## Fermi velocity and volume per atom of crystals that contain nitrogen

The Fermi velocity and volume per atom in the following table were computed in VASP with TPSS, for 11 crystals that contain nitrogen. The mean atomic mass is given by the formula alone, so it is not a calculated result.

```
crystal            mean Fermi velocity (×10⁵ m/s)  mean atomic mass (u)  volume per atom (Å³)
HfMoN (P3m1)                                  5.7                  96.1                  13.7
HfMoN2 (P-3m1)                                3.8                  75.6                  10.9
NbMoN (P3m1)                                  5.4                  67.6                  13.1
ZrMoN2 (P-3m1)                                3.6                  53.8                  11.1
NbN (NiAs type)                               4.5                  53.5                  11.1
TiMoN (P3m1)                                  4.9                  52.6                  12.2
CrMoN2 (P-3m1)                                4.4                  44.0                   9.1
TiMoN2 (P-3m1)                                3.6                  43.0                   9.9
VN (zinc blende)                              2.3                  32.5                  11.0
TiN (WC type)                                 2.7                  30.9                   9.8
TiN (zinc blende)                             5.1                  30.9                  12.2
```

Of all the crystals here, HfMoN has the highest Fermi velocity (5.7 ×10⁵ m/s), while VN has the lowest (2.3 ×10⁵ m/s). As a rule, a larger volume per atom goes with a higher Fermi velocity in this table, with some exceptions. This does not hold for VN and CrMoN2. Although VN has a larger volume per atom, 11.0 Å³ against 9.1 Å³, its Fermi velocity of 2.3 ×10⁵ m/s is lower than the 4.4 ×10⁵ m/s of CrMoN2. Although NbN and VN are close in volume per atom (11.1 Å³ against 11.0 Å³), their Fermi velocities are well apart, at 4.5 ×10⁵ m/s and 2.3 ×10⁵ m/s.